# Table of band gaps for crystals that contain lead

Please find below the band gaps of 9 crystals that contain lead, which I calculated with PBE in FLEUR. The mean atomic mass is simply derived from the formula and is not a calculated result.

```
crystal	mean atomic mass (u)	band gap (eV)
Ir6GePb (P-6m2)	179.1	0.000
Pb5Te4S (I4/mmm)	157.8	0.498
HgPb2Se3 (Immm)	142.0	0.000
Sn2PbTe3 (P-3m1)	137.9	0.286
CdRh2GePb2 (Fmm2)	134.2	0.000
PbS (P6_3/mmc)	119.6	1.441
HgPbS2 (R-3m)	118.0	0.145
GePb3S4 (P4/mmm)	102.8	0.269
CeNi4Pb (Cmmm)	97.0	0.000
```

The mean atomic mass does not follow the band gap in any clear way here.

It should be kept in mind that PBE usually underestimates band gaps compared with measurement.